Calculated transverse speed of sound and elastic constant C13 of 7 crystals that contain aluminium (PBEsol, Quantum ESPRESSO). Some of these crystals exist only on paper, and calculations of this kind do not show which can be made.

```
crystal     structure  transverse speed of sound (km/s)  C13 (GPa)
AlB2AsP2         P3m1                               3.8         98
SrAl2Te4         I422                               1.9         17
InAlN2          P-4m2                               3.8        137
GaAlN2          P-4m2                               4.8        152
ScAl5N6         P-4m2                               5.1        153
AlInAsP          P3m1                               2.8         36
AlCd2CuSe4        I-4                               2.0         53
```

The highest elastic constant C13 belongs to ScAl5N6, at 153 GPa. The lowest elastic constant C13 belongs to SrAl2Te4, at 17 GPa. Elastic constant C13 and transverse speed of sound tend to rise together.

Compared with AlInAsP, AlCd2CuSe4 has the higher elastic constant C13 (53 GPa against 36 GPa), yet its transverse speed of sound of 2.0 km/s is lower than the 2.8 km/s of AlInAsP. Mean elastic constant C13: 147 GPa for the 3 crystals that contain nitrogen, 51 GPa for the rest.